## Crystals of space group P-6m2 that contain oxygen and their elastic constant C11, shear modulus, density and minimum optical phonon frequency

The table lists the elastic constant C11, shear modulus, density and minimum optical phonon frequency of 10 crystals of space group P-6m2 that contain oxygen, calculated with MACE-MPA-0 in MACE.

```
crystal    C11 (GPa)  shear modulus (GPa)  density (g/cm³)  min. optical phonon at Γ (cm⁻¹)
Y2MnNiO6      192.98                   56             4.98                            95.74
Y2AlCoO6      209.12                   62             4.83                            79.34
Lu2ScAlO6     251.51                   75             6.98                            71.26
ZnIn2SiO6     194.88                   31             5.70                            64.38
Li2SnPbO4      97.18                   18             5.76                            57.53
Sc2AgAuO4     180.41                   36             6.67                            43.02
Y2GaInO6      221.72                   63             5.54                            42.32
KZn4AsO3      128.87                   25             4.53                           -34.25
In2CO         130.17                   31             6.82                           -84.44
Sc2AlInO6     245.65                   63             4.51                          -122.48
```

- No crystal in the table exceeds the density of Lu2ScAlO6 (6.98 g/cm³), and none falls below that of Sc2AlInO6 (4.51 g/cm³).
- Density and minimum optical phonon frequency do not appear to be related in any clear way here.
- A similar density does not imply a similar minimum optical phonon frequency: KZn4AsO3 and Sc2AlInO6 agree closely in density (4.53 g/cm³ and 4.51 g/cm³), yet their minimum optical phonon frequencies are -34.25 cm⁻¹ and -122.48 cm⁻¹.

Where the table gives a negative phonon frequency, the frequency is imaginary. The corresponding structure is therefore not stable in this form.